## Calculated substitution energy and density of states near the Fermi level of point defects in crystals that contain silicon

This table holds substitution energy and density of states near the Fermi level for 17 point defects in crystals that contain silicon. The calculations used PBEsol as implemented in GPAW.

| crystal | crystal structure | defect | substitution energy (eV) | DOS within 0.4 eV of the Fermi level (states/eV per atom) |
|---|---|---|---|---|
| Si4GeC3 | Pm | B-doped, cell of 32 atoms | 1.17 | 0.1 |
| Si2Ge3C | Cm | As-doped, cell of 36 atoms | 0.46 | 0.1 |
| Pt2Si | P31m | Sb-doped, cell of 27 atoms | 2.08 | 0.2 |
| SiC | Pmm2 | S-doped, cell of 48 atoms | 0.75 | 0.2 |
| Si3Ge2SnC2 | P3m1 | Sb-doped, cell of 32 atoms | 1.39 | 0.2 |
| CaIn2Si2 | Cmm2 | As-doped, cell of 30 atoms | -0.77 | 0.2 |
| SiAs2 | Pa-3 | Te-doped, cell of 24 atoms | 0.52 | 0.2 |
| PdPtSiGe | P2_1/m | Ga-doped, cell of 32 atoms | -0.56 | 0.3 |
| TaSi4C5 | P3m1 | N-doped, cell of 40 atoms | -0.86 | 0.3 |
| TiWSi4 | F222 | Zr-doped, cell of 36 atoms | 0.36 | 0.3 |
| HfTaMoSi6 | P2 | Pb-doped, cell of 36 atoms | 5.94 | 0.3 |
| NiSi | P2_13 | Pt-doped, cell of 32 atoms | 0.45 | 0.4 |
| NbSiC2 | R3m | Al-doped, cell of 28 atoms | -0.14 | 0.4 |
| Ni2Si | Pnma | Ag-doped, cell of 24 atoms | 1.86 | 0.4 |
| La2CuSi3 | P-6m2 | Ba-doped, cell of 24 atoms | 1.53 | 0.6 |
| Ti4AlSi3 | I4/mmm | As-doped, cell of 32 atoms | 0.35 | 0.6 |
| Y5Si3 | P6_3/mcm | Ge-doped, cell of 32 atoms | -0.30 | 0.7 |

We see no clear link between the substitution energy and the density of states near the Fermi level here. The highest substitution energy is found for Pb-doped HfTaMoSi6 (5.94 eV), the lowest substitution energy for N-doped TaSi4C5 (-0.86 eV).

The defects are neutral. Their energies are for atoms exchanged with the pure elements.